A look at maximum shift of a host atom and outward shift of the neighbours in point defects in crystals that contain silicon

Here 8 point defects in crystals that contain silicon are set side by side by their maximum shift of a host atom and outward shift of the neighbours. Every value was computed with PBEsol using VASP.

```
crystal      crystal structure                                             defect  max. shift of a host atom (Å)  mean outward shift of neighbours (Å)
SiGeN2O                   P2_1                        O vacancy, cell of 29 atoms                            0.4                                −0.255
SiSn                      P3m1         Si vacancy (site 2 of 3), cell of 23 atoms                            0.5                                −0.324
SiGe3O8                   C2/m          O vacancy (site 3 of 3), cell of 35 atoms                            0.3                                 0.000
SiGeSnN4                    Pm          N vacancy (site 4 of 8), cell of 27 atoms                            0.1                                −0.013
SiGe5N8                   R-3m         N vacancy (next to 4 Ge), cell of 27 atoms                            0.2                                −0.024
Si3Ge2Sn3C4                 Cm  Ge-on-Sn antisite (next to 4 C), cell of 36 atoms                            0.3                                 0.061
TiTaSi2                  P-6m2                       Si vacancy, cell of 35 atoms                            1.4                                −0.120
Si2Sn                     P3m1         Sn vacancy (site 2 of 2), cell of 23 atoms                            2.7                                −0.790
```

There is a general trend linking the two properties. Crystals whose maximum shift of a host atom is larger mostly have an outward shift of the neighbours that is smaller. Not every crystal follows suit. Although the Ge-on-Sn antisite in Si3Ge2Sn3C4 exceeds the N vacancy in SiGeSnN4 in maximum shift of a host atom, with 0.3 Å against 0.1 Å, its outward shift of the neighbours of 0.061 Å is larger than that of the N vacancy in SiGeSnN4, which is −0.013 Å.

The N vacancy in SiGeSnN4 has the smallest maximum shift of a host atom in the table (0.1 Å), and the Sn vacancy in Si2Sn the largest (2.7 Å). Taken as a group, the 5 crystals that contain germanium reach an average maximum shift of a host atom of 0.3 Å, whereas the rest average 1.5 Å.